The table lists the work function and density of states near the Fermi level of 15 sheets that contain selenium, as calculated with PBE in CP2K. All calculations use crystal structures that had previously been relaxed with PBE+D3(BJ).

| crystal | form | work function (eV) | DOS within 0.2 eV of the Fermi level (states/eV per atom) |
|---|---|---|---|
| LuTaSe2S2 | 2 layers | 5.705 | 0.12 |
| TaSe2 | turned 180°, Se over Ta | 5.410 | 0.80 |
| Zr4Te6SeS | single layer | 4.940 | 0.23 |
| ReWSe4 | single layer | 4.743 | 0.24 |
| TaWSe4 | single layer | 5.247 | 0.55 |
| PtSe2 | 5 layers | 4.727 | 0.19 |
| TaNbPdSe6 | 2 layers | 5.218 | 0.18 |
| NbWSe4 | single layer | 5.348 | 0.58 |
| NbSe2 | 3 layers | 5.665 | 0.86 |
| Ti4Te6SeS | single layer | 4.867 | 0.43 |
| TiTaSe2S2 | single layer | 5.175 | 0.45 |
| Hf3TaSe7S | single layer | 5.037 | 0.32 |
| HfVSe4 | single layer | 5.456 | 0.40 |
| HfSnSe4 | single layer | 5.954 | 0.20 |
| TaBiSe4 | single layer | 5.499 | 0.27 |

The density of states near the Fermi level is highest for NbSe2, at 0.86 states/eV per atom, and lowest for LuTaSe2S2, at 0.12 states/eV per atom. No clear connection between the density of states near the Fermi level and the work function can be seen among these crystals.